The values in the table are computed ones: the surface energy and mean nearest-neighbour distance of 8 films with (110) faces, from PET-OMAD-S+D3(BJ) runs in UPET.

```
crystal,crystal structure,film,surface energy (J/m²),mean nearest-neighbour distance (Å)
Cd2SeS(110),I-42d,6.3 Å,0.6,2.49
ZnSnAs2(110),I-42d,8.3 Å,0.9,2.47
GaAs(110),zinc blende,4.0 Å,0.8,2.40
CuCl(110),zinc blende,11.2 Å,0.1,2.23
Mg3ZnO4(110),P4/mmm,6.4 Å,1.4,2.09
MgO(110),rock salt,22.5 Å,2.9,2.07
SnO2(110),rutile,13.5 Å,1.5,2.02
GaN(110),zinc blende,6.4 Å,2.3,1.88
```

Crystals with a higher surface energy tend to have a smaller mean nearest-neighbour distance, though this is not a strict rule. Compare ZnSnAs2(110) with CuCl(110). Although ZnSnAs2(110) has a higher surface energy (0.9 J/m² versus 0.1 J/m²), its mean nearest-neighbour distance is larger (2.47 Å versus 2.23 Å).